## Maximum atomic spin moment and gap between filled and empty levels for a set of iron-doped crystals

This section collects maximum atomic spin moment and gap between filled and empty levels for 9 iron-doped crystals. The values are results of HSE06 calculations carried out with VASP. The crystal structures used here had been relaxed beforehand with r2SCAN.

| crystal | crystal structure | defect | max. spin moment of an atom (μB) | gap between filled and empty levels (eV) |
|---|---|---|---|---|
| LiNbO3 | R3c | Fe-doped, cell of 40 atoms | 3.677 | 0.000 |
| InP | zinc blende | Fe-doped, cell of 32 atoms | 3.775 | 1.208 |
| InN | wurtzite | Fe-doped, cell of 36 atoms | 4.031 | 0.722 |
| GaCuSe2 | I-42d | Fe-doped, cell of 32 atoms | 3.798 | 1.033 |
| CdS | zinc blende | Fe-doped, cell of 32 atoms | 3.551 | 1.108 |
| MnF2 | P4_2/mnm | Fe-doped, cell of 24 atoms | 4.642 | 3.589 |
| Cu2ZnSnS4 | I-42m | Fe-doped, cell of 32 atoms | 3.817 | 0.000 |
| GeO2 | P4_12_12 | Fe-doped, cell of 24 atoms | 3.388 | 2.414 |
| InCuSe2 | I-42d | Fe-doped, cell of 32 atoms | 3.812 | 0.900 |

For these crystals, knowing the maximum atomic spin moment says little about the gap between filled and empty levels.